### Calculated ionisation energy, minimum direct gap and mean nearest-neighbour distance of films that contain chlorine

This table records the ionisation energy, minimum direct gap and mean nearest-neighbour distance calculated for 15 films that contain chlorine. GPAW was used with r2SCAN throughout.

| crystal | crystal structure | film | ionisation energy (eV) | minimum direct gap (eV) | mean nearest-neighbour distance (Å) |
|---|---|---|---|---|---|
| Ca3Cl2F4(111) | – | 9 Å, Cl at the surface | 9.0 | 6.10 | 2.436 |
| CaCl2(010) | Pnnm | 9.6 Å | 8.1 | 5.99 | 2.695 |
| Rb2SnCl6(111) | Fm-3m | 5.8 Å | 7.2 | 3.47 | 2.663 |
| NaCl(001) | rock salt | 14.0 Å | 7.0 | 5.92 | 2.786 |
| BaCl2(001) | Pnma | 14.0 Å | 7.0 | 5.77 | 3.087 |
| KClO3(11-20) | R3m | 5.7 Å | 6.9 | 6.20 | 1.745 |
| LiCl(110) | rock salt | 5.4 Å | 6.7 | 5.34 | 2.493 |
| Cs2TeCl6(111) | Fm-3m | 6.0 Å | 6.2 | 3.26 | 2.787 |
| ZrBN2Cl(100) | I-4m2 | 5.9 Å | 6.2 | 2.28 | 1.741 |
| CsGeBr2Cl(010) | Cm | 8.0 Å | 6.2 | 3.46 | 2.671 |
| CsGeCl3(11-20) | R3m | 11.6 Å | 5.9 | 3.08 | 2.598 |
| KCl(110) | – | 8 Å, K at the surface | 5.8 | 5.00 | 3.226 |
| AgCl(001) | rock salt | 16.3 Å | 5.7 | 2.70 | 2.756 |
| CsCl(110) | CsCl type | 14.1 Å | 5.7 | 5.17 | 3.553 |
| Cd2PCl(11-20) | P3m1 | 8.6 Å | 5.5 | 1.18 | 2.501 |

In most cases, a higher ionisation energy went with a larger minimum direct gap. One counterexample was ZrBN2Cl(100), whose ionisation energy of 6.2 eV was higher than that of CsCl(110), at 5.7 eV. Its minimum direct gap, 2.28 eV, was nevertheless smaller than the 5.17 eV found for CsCl(110). Although KCl(110) and AgCl(001) were almost equal in ionisation energy (5.8 eV and 5.7 eV), their minimum direct gap was not: 5.00 eV for KCl(110) and 2.70 eV for AgCl(001).